Data set on films with (10-10) faces that contain antimony, with mean nearest-neighbour distance and surface energy

The table lists mean nearest-neighbour distance and surface energy for 7 films with (10-10) faces that contain antimony, all calculated with r2SCAN in VASP.

| crystal | crystal structure | film | mean nearest-neighbour distance (Å) | surface energy (J/m²) |
|---|---|---|---|---|
| GaSb(10-10) | wurtzite | 3.8 Å | 2.6200 | 0.4 |
| Ga6SbAs5(10-10) | P31m | 6.1 Å | 2.4446 | 0.6 |
| NiCuSb2(10-10) | P-3m1 | 14.0 Å | 2.5412 | 0.7 |
| Al2Ga3SbAs3N3(10-10) | P31m | 5.1 Å | 2.0782 | 0.3 |
| InSb(10-10) | wurtzite | 11.9 Å | 2.8100 | 0.4 |
| HfNi2Sb(10-10) | P6_3/mmc | 3.6 Å | 2.4278 | 2.3 |
| SrAg4Sb2(10-10) | R-3m | 4.1 Å | 2.8056 | 0.8 |

The data gave no sign of a clear link between mean nearest-neighbour distance and surface energy. The mean nearest-neighbour distance ranged from 2.0782 Å for Al2Ga3SbAs3N3(10-10) to 2.8100 Å for InSb(10-10). A similar mean nearest-neighbour distance (2.4446 Å for Ga6SbAs5(10-10), 2.4278 Å for HfNi2Sb(10-10)) did not mean a similar surface energy, which came out as 0.6 J/m² and 2.3 J/m².